Calculated band gap, effective electron mass and effective hole mass for crystals of space group P-4m2

The rows hold 7 crystals of space group P-4m2. Their band gap, effective electron mass and effective hole mass are calculated values, obtained with PW91 in FLEUR. PBEsol was used for the relaxation that preceded these calculations. Unlike the other values, mean atomic mass is taken directly from the formula.

```
crystal,band gap (eV),mean atomic mass (u),electron mass (mₑ),hole mass (mₑ)
ScBN2,0.62,21,0.674,1.313
ZnBeS2,3.10,35,0.414,0.446
Bi2SeCl2O,0.87,97,0.288,0.650
ScInN2,1.32,47,0.275,1.118
GaAlN2,2.86,31,0.254,0.521
InBN2,0.85,38,0.168,0.318
InAlN2,1.18,42,0.161,0.355
```

Effective hole mass and effective electron mass go together, as a rule. A larger effective hole mass mostly comes with a larger effective electron mass. ScInN2 breaks the tendency. With 1.118 mₑ, its effective hole mass is larger than the 0.446 mₑ of ZnBeS2. Its effective electron mass of 0.275 mₑ is smaller than the 0.414 mₑ of ZnBeS2. The crystals that contain indium, 3 of them, have a mean effective electron mass of 0.201 mₑ. For those that do not, it is 0.407 mₑ. The effective electron mass of ScBN2 is the largest here, at 0.674 mₑ. That of InAlN2 is the smallest, at 0.161 mₑ.